Listed below are 7 crystals that contain lead. Their band gap and mean nearest-neighbour distance were calculated in the unnamed code with HISS. Mean atomic mass: from the formula, not from the calculations.

| crystal | band gap (eV) | mean atomic mass (u) | mean nearest-neighbour distance (Å) |
|---|---|---|---|
| BaPb5 (P6/mmm) | 0.0 | 195.6 | 3.3246 |
| PbSe (rock salt) | 0.9 | 143.1 | 3.0768 |
| Pb2SeS (P4/nmm) | 0.9 | 131.4 | 2.9685 |
| PbS (rock salt) | 1.0 | 119.6 | 2.9753 |
| PbTe (rock salt) | 1.3 | 167.4 | 3.2497 |
| BaTi2PbO6 (Pmm2) | 3.7 | 53.6 | 2.0058 |
| Ba2CaTi4PbO12 (Fmm2) | 4.2 | 45.3 | 2.0065 |

- Band gap tends to fall as mean atomic mass rises in this table.
- For PbTe the mean atomic mass is higher than for Pb2SeS (167.4 u, 131.4 u), but the band gap is larger (1.3 eV, 0.9 eV).
- The largest band gap belongs to Ba2CaTi4PbO12 at 4.2 eV, the smallest band gap to BaPb5 at 0.0 eV.
- Going down the group in PbS 1.0 eV, PbSe 0.9 eV, PbTe 1.3 eV, band gap changes without a steady direction.
- 3 crystals contain barium. Their mean band gap is 2.6 eV, that of the others 1.0 eV.